Listed below are 15 films that contain tantalum, each with its band gap, surface energy, mean nearest-neighbour distance and electron affinity, all calculated with PBE as implemented in VASP 6.6.1.

| crystal | crystal structure | film | band gap (eV) | surface energy (J/m²) | mean nearest-neighbour distance (Å) | electron affinity (eV) |
|---|---|---|---|---|---|---|
| K2TaAgS4(010) | Fddd | 6.8 Å | 2.4 | 0.149 | 2.536 | 2.587 |
| LiTaO3(0001) | R-3 | 19.3 Å | 4.4 | 0.200 | 1.964 | 2.308 |
| LaTaSi2O8(100) | I-4m2 | 6.9 Å | 3.1 | 0.423 | 1.741 | 4.075 |
| Ta2O5(110) | Cmmm | 3.7 Å | 2.8 | 0.539 | 1.897 | 3.958 |
| TaBiO4(110) | I4_1/amd | 8.0 Å | 3.0 | 0.568 | 1.949 | 4.372 |
| LuTaO4(010) | Pc | 10.2 Å | 4.6 | 0.624 | 1.954 | 2.562 |
| LaTaO4(010) | Cmc2_1 | 22.5 Å | 3.3 | 0.666 | 2.037 | 2.779 |
| TaAlO4(001) | C2/m | 18.6 Å | 3.8 | 0.719 | 1.880 | 3.081 |
| TiTaO4(010) | Cmmm | 3.4 Å | 0.3 | 0.781 | 1.970 | 5.267 |
| MgTaNbO6(100) | P4_2nm | 7.2 Å | 2.8 | 0.901 | 1.919 | 5.136 |
| Li2TaSbO6(11-20) | R-3 | 5.2 Å | 2.5 | 0.913 | 1.923 | 4.148 |
| YTaO4(010) | C2/c | 5.5 Å | 4.0 | 1.228 | 1.926 | 3.014 |
| TaNO(001) | P2_1/c | 5.1 Å | 1.8 | 1.325 | 1.929 | 4.587 |
| MgTa2O6(001) | P4_2/mnm | 13.9 Å | 2.8 | 1.962 | 1.937 | 4.719 |
| ScTaO4(100) | Cmmm | 10.1 Å | 0.2 | 2.022 | 1.950 | 6.063 |

A larger band gap is, for the most part, accompanied by a smaller electron affinity. LaTaSi2O8(100) departs from this tendency. Its band gap is larger than that of K2TaAgS4(010) (3.1 eV against 2.4 eV), yet its electron affinity is larger (4.075 eV against 2.587 eV). The electron affinity is largest for ScTaO4(100), at 6.063 eV, and smallest for LiTaO3(0001), at 2.308 eV.